### Films with (001) faces and their band gap and ionisation energy

Here we compare 7 films with (001) faces. For each, the table gives the band gap and ionisation energy. These were calculated with r2SCAN, using the unnamed plane-wave code.

```
crystal,crystal structure,film,band gap (eV),ionisation energy (eV)
TiO2(001),I4_1/amd,9.6 Å,1.83,6.5
PbS(001),rock salt,11.9 Å,1.76,4.6
NaMgF3(001),Pnma,5.4 Å,6.54,8.2
HfO2(001),Pbca,5.1 Å,3.73,7.6
Ge(001),diamond,"8.5 Å, H-capped",1.61,4.9
Sr2NF(001),Fd-3m,13.2 Å,1.20,2.5
SiGe(001),C2/c,"7.2 Å, H-capped",1.20,4.7
```

The band gap and the ionisation energy tend to go together. A larger band gap mostly comes with a higher ionisation energy. Compare PbS(001) with Ge(001). The band gap of PbS(001) is larger, 1.76 eV against 1.61 eV. But the ionisation energy of PbS(001) is lower, 4.6 eV against 4.9 eV.